## Mean nearest-neighbour distance and density of states near the Fermi level across films that contain tantalum

We run LDA calculations in Quantum ESPRESSO 7.5 on 8 films that contain tantalum and collect their mean nearest-neighbour distance and density of states near the Fermi level in the table below.

```json
[
  {"crystal": "HfTaN2(11-20)", "crystal structure": "P-6m2", "film": "7.5 Å", "mean nearest-neighbour distance (Å)": 2.0956, "DOS within 0.2 eV of the Fermi level (states/eV per atom)": 0.6},
  {"crystal": "Ta2VC3(001)", "crystal structure": "Immm", "film": "4.6 Å", "mean nearest-neighbour distance (Å)": 2.1031, "DOS within 0.2 eV of the Fermi level (states/eV per atom)": 0.7},
  {"crystal": "Ta2NbN3(010)", "crystal structure": "Ima2", "film": "4.5 Å", "mean nearest-neighbour distance (Å)": 1.9907, "DOS within 0.2 eV of the Fermi level (states/eV per atom)": 0.9},
  {"crystal": "TaMoN2(10-10)", "crystal structure": "P-3m1", "film": "7.4 Å", "mean nearest-neighbour distance (Å)": 2.1097, "DOS within 0.2 eV of the Fermi level (states/eV per atom)": 0.4},
  {"crystal": "Ta5VC6(100)", "crystal structure": "C2/m", "film": "19.8 Å", "mean nearest-neighbour distance (Å)": 2.1321, "DOS within 0.2 eV of the Fermi level (states/eV per atom)": 0.3},
  {"crystal": "Ta2Nb2BC(10-10)", "crystal structure": "P-3m1", "film": "5.4 Å", "mean nearest-neighbour distance (Å)": 2.2286, "DOS within 0.2 eV of the Fermi level (states/eV per atom)": 0.8},
  {"crystal": "Ta2Si(101)", "crystal structure": "I4/mcm", "film": "7.7 Å", "mean nearest-neighbour distance (Å)": 2.5473, "DOS within 0.2 eV of the Fermi level (states/eV per atom)": 0.8},
  {"crystal": "TaAl2Ni(100)", "crystal structure": "I-4m2", "film": "7.5 Å", "mean nearest-neighbour distance (Å)": 2.4853, "DOS within 0.2 eV of the Fermi level (states/eV per atom)": 0.8}
]
```

We find no clear link between density of states near the Fermi level and mean nearest-neighbour distance across this table.